Computed shear modulus and elastic constant C13 across crystals that contain indium

Listed are 7 crystals that contain indium together with their shear modulus and elastic constant C13. The numbers come from calculations with PBEsol, run in the unnamed code. These results do not show that every listed crystal can be made. Several may exist only on paper.

| crystal | structure | shear modulus (GPa) | C13 (GPa) |
|---|---|---|---|
| In2CuSbSe2 | I-4m2 | 19.7 | 45 |
| InCuTe2 | I-42d | 20.9 | 42 |
| Al3Ga2InP6 | P3m1 | 43.4 | 41 |
| AlIn5As3P3 | P3m1 | 31.2 | 36 |
| Ti3In3Ir2 | P-62m | 75.2 | 88 |
| In2CuAg | P-3m1 | 12.8 | 65 |
| GaInSb2 | P3m1 | 23.3 | 24 |

Knowing the shear modulus of a crystal here tells you little about its elastic constant C13, because the two do not track each other in any clear way.